For 11 germanium-doped crystals, the table gives the change in volume per atom and distance to the site's neighbours, as calculated with PBEsol in the unnamed code.

| crystal | crystal structure | defect | change in volume (%) | mean distance to neighbours (Å) |
|---|---|---|---|---|
| In2O3 | R3m | Ge-doped, cell of 35 atoms | -1.7 | 1.87 |
| InCuSe2 | R3m | Ge-doped, cell of 28 atoms | -0.1 | 2.67 |
| GaCuO2 | Pna2_1 | Ge-doped, cell of 32 atoms | 0.1 | 1.80 |
| Ag | fcc | Ge-doped, cell of 27 atoms | 0.3 | 2.87 |
| Y2Sc2Si3 | P-6m2 | Ge-doped, cell of 28 atoms | 0.3 | 2.92 |
| CdS | wurtzite | Ge-doped, cell of 48 atoms | 0.7 | 2.63 |
| NiSi | Pnma | Ge-doped, cell of 32 atoms | 0.7 | 2.46 |
| Cu2HgSiTe4 | I-42m | Ge-doped, cell of 40 atoms | 0.8 | 2.65 |
| Ga4CdBi4S | Cm | Ge-doped, cell of 30 atoms | 0.8 | 2.77 |
| AlB5Sb6 | P3m1 | Ge-doped, cell of 48 atoms | 2.2 | 2.55 |
| Ta2O5 | Cmmm | Ge-doped, cell of 28 atoms | 3.0 | 1.91 |

Range of the change in volume per atom: from -1.7 % for Ge-doped In2O3 to 3.0 % for Ge-doped Ta2O5. In this table, distance to the site's neighbours and change in volume per atom show no clear relation.